Results for crystals that contain vanadium: longitudinal speed of sound, bulk modulus and Debye temperature

This table contains 20 crystals that contain vanadium. Their longitudinal speed of sound, bulk modulus and Debye temperature were not taken from experiment but calculated with PET-OMat-S in UPET. No calculation is required for the mean atomic mass, which is fixed by the formula.

```
crystal             longitudinal speed of sound (km/s)  bulk modulus (GPa)  mean atomic mass (u)  elastic Debye temperature (K)
LuVHg (I4mm)                                     3.088               73.02                   142                         178.03
VPt2 (Immm)                                      4.765              232.97                   147                         346.26
VNiIr2Si4 (P4/mmm)                               5.402              207.11                    76                         358.27
VFeAs2 (P-3m1)                                   5.299              126.58                    64                         376.46
HfV2WO8 (P2)                                     5.881              152.03                    49                         400.69
TaVFe2O8 (Amm2)                                  5.256               80.03                    39                         418.26
PrVSO2 (P4/mmm)                                  6.004              127.06                    51                         421.45
Nb3V2N5 (C2/m)                                   6.817              267.27                    45                         424.16
V2Pd2Si3Ge (Pm)                                  5.963              141.70                    59                         436.69
VWO4 (Pnc2)                                      6.124              185.94                    50                         442.06
V7Fe6 (R-3m)                                     5.977              166.65                    53                         448.85
VNi4Mo (C2/m)                                    6.147              210.64                    64                         473.22
Nb2V3WC3 (R3)                                    6.499              223.62                    62                         491.80
VCo4Si (Pmc2_1)                                  6.512              216.76                    52                         508.55
ZrHf2VN4 (Cmmm)                                  6.409              249.47                    69                         528.10
TaVMoP3 (P3m1)                                   6.627              186.92                    70                         528.70
HfVN2 (P4/mmm)                                   6.404              239.02                    64                         546.98
ZrTi2V2N5 (Cm)                                   7.688              246.27                    36                         573.84
V3WSi2C2 (P3m1)                                  7.056              208.35                    52                         583.52
NbV3C4 (Cmmm)                                    9.082              270.78                    37                         842.73
```

The highest Debye temperature in the table is found for NbV3C4 (842.73 K), the lowest for LuVHg (178.03 K). For most crystals in the table, a higher longitudinal speed of sound is accompanied by a higher Debye temperature. One deviation is found for Nb3V2N5 and HfVN2. The longitudinal speed of sound is 6.817 km/s for Nb3V2N5 and 6.404 km/s for HfVN2, while the Debye temperature is 424.16 K and 546.98 K, so the Debye temperature of Nb3V2N5 is lower despite its higher longitudinal speed of sound. Of the crystals listed, 3 contain carbon. Their mean Debye temperature is 639.35 K, against 435.92 K for the remaining entries.